Calculated values of defect formation energy, outward shift of the neighbours and maximum shift of a host atom for tantalum vacancies

For 15 tantalum vacancies, the defect formation energy, outward shift of the neighbours and maximum shift of a host atom were calculated with PBE using GPAW 26.7.0, and the results are given in the table.

```
crystal   crystal structure                                      defect  defect formation energy (eV)  mean outward shift of neighbours (Å)  max. shift of a host atom (Å)
TaGe2                P6_222                Ta vacancy, cell of 26 atoms                          2.07                                 -0.06                          0.140
Ta2Si          antifluorite                Ta vacancy, cell of 23 atoms                          0.95                                 -0.04                          0.042
Ta2VOs              Heusler                Ta vacancy, cell of 31 atoms                          4.41                                 -0.03                          0.106
TaCu                   R-3m                Ta vacancy, cell of 31 atoms                          2.23                                 -0.03                          0.037
TaSiAs               P4/nmm                Ta vacancy, cell of 23 atoms                          3.12                                 -0.03                          0.090
Ta2Nb2C3                R3m  Ta vacancy (3-fold site), cell of 27 atoms                          4.35                                 -0.01                          0.083
TaNbC2                 R-3m                Ta vacancy, cell of 27 atoms                          4.10                                  0.05                          0.116
TaNb3C4               P-6m2                Ta vacancy, cell of 31 atoms                          4.58                                  0.06                          0.113
HfTaNbC3               P3m1                Ta vacancy, cell of 23 atoms                          5.77                                  0.06                          0.080
HfTaC2                 R-3m                Ta vacancy, cell of 31 atoms                          5.71                                  0.06                          0.069
BaTaS3             P6_3/mmc                Ta vacancy, cell of 29 atoms                          1.87                                  0.07                          0.389
TaSi3C4                P3m1                Ta vacancy, cell of 31 atoms                          3.42                                  0.07                          0.181
Ta4MnS8            P6_3/mmc  Ta vacancy (site 2 of 2), cell of 25 atoms                          4.59                                  0.08                          0.191
TaC             zinc blende                Ta vacancy, cell of 31 atoms                          4.10                                  0.15                          0.150
YTaO4                  P2/c                Ta vacancy, cell of 23 atoms                         17.11                                  0.20                          0.342
```

The largest maximum shift of a host atom in the table is found for the Ta vacancy in BaTaS3 (0.389 Å), and the smallest maximum shift of a host atom for the Ta vacancy in TaCu (0.037 Å). Crystals with a larger maximum shift of a host atom tend to have a larger outward shift of the neighbours as well. The tendency does not hold for the Ta vacancy in TaGe2 and the Ta vacancy in HfTaC2. With a maximum shift of a host atom of 0.140 Å, the Ta vacancy in TaGe2 exceeds the Ta vacancy in HfTaC2 (0.069 Å), but its outward shift of the neighbours, -0.06 Å, is smaller than that of the Ta vacancy in HfTaC2, 0.06 Å.